Using PBEsol in the unnamed code, we calculate the mean nearest-neighbour distance and band gap for each of 11 crystals of space group Cmcm. The table shows the values.

| crystal | mean nearest-neighbour distance (Å) | band gap (eV) |
|---|---|---|
| AlGa | 2.695 | 0.0 |
| Al2O3 | 1.871 | 4.5 |
| La3NbO7 | 2.148 | 2.9 |
| Cu2O | 1.851 | 0.5 |
| CaSO4 | 1.629 | 6.1 |
| In | 3.251 | 0.0 |
| CdSO4 | 1.613 | 3.2 |
| MgSO4 | 1.569 | 5.6 |
| MnB | 1.970 | 0.0 |
| BaSO4 | 1.689 | 5.7 |
| AlSb | 2.797 | 0.0 |

With almost equal mean nearest-neighbour distance, 1.629 Å for CaSO4 and 1.613 Å for CdSO4, the two crystals still differ clearly in band gap (6.1 eV and 3.2 eV). In most cases, a larger mean nearest-neighbour distance goes with a smaller band gap. CaSO4 and MgSO4 go against this tendency: CaSO4 has the larger mean nearest-neighbour distance (1.629 Å against 1.569 Å), yet its band gap is larger, 6.1 eV against 5.6 eV. For the remaining crystals the mean band gap is 0.0 eV, while for the 7 that contain oxygen it is 4.1 eV.